This table covers 16 crystals that contain oxygen. Their minimum direct gaps were calculated in VASP 6.6.1 at the LAK level. The structures had been relaxed beforehand with PBE. Mean atomic masses come from the chemical formulas, not from the calculations.

| crystal | structure | mean atomic mass (u) | minimum direct gap (eV) |
|---|---|---|---|
| Sr2Zr2Se3O3 | Pmmm | 64.3 | 1.371 |
| MgSn2O3 | P2_1/m | 51.6 | 1.563 |
| CdSn5O6 | Cm | 66.8 | 1.657 |
| GeSnO4 | I4_1/a | 42.6 | 1.828 |
| GeSnO4 | P2_12_12 | 42.6 | 1.961 |
| Ag2PbO2 | C2/c | 91.0 | 2.045 |
| HfTiPb2O6 | Pmm2 | 73.7 | 2.954 |
| HfPbO3 | cubic perovskite | 86.7 | 3.090 |
| ZrTiO4 | P2_1 | 33.8 | 3.197 |
| NaLaZr2O6 | Fm-3m | 44.0 | 3.313 |
| ZrSnPb2O6 | R3m | 72.0 | 3.610 |
| SrO | rock salt | 51.8 | 3.943 |
| ZrHfO4 | Cmmm | 55.6 | 4.241 |
| HfO2 | fluorite | 70.2 | 4.478 |
| HfSiO4 | F-43m | 45.1 | 4.867 |
| LaYO3 | P3m1 | 55.2 | 5.003 |

Within this set, mean atomic mass and minimum direct gap appear unrelated. Mean minimum direct gap: 2.124 eV for the 5 crystals that contain tin, 3.500 eV for the others. Compare MgSn2O3 and SrO. Their mean atomic masses are close, 51.6 u and 51.8 u, yet their minimum direct gaps are 1.563 eV and 3.943 eV. The largest minimum direct gap in the table belongs to LaYO3 (5.003 eV), the smallest to Sr2Zr2Se3O3 (1.371 eV). Not all of these crystals are necessarily possible to make, since some exist only on paper, and calculations of this kind cannot decide this.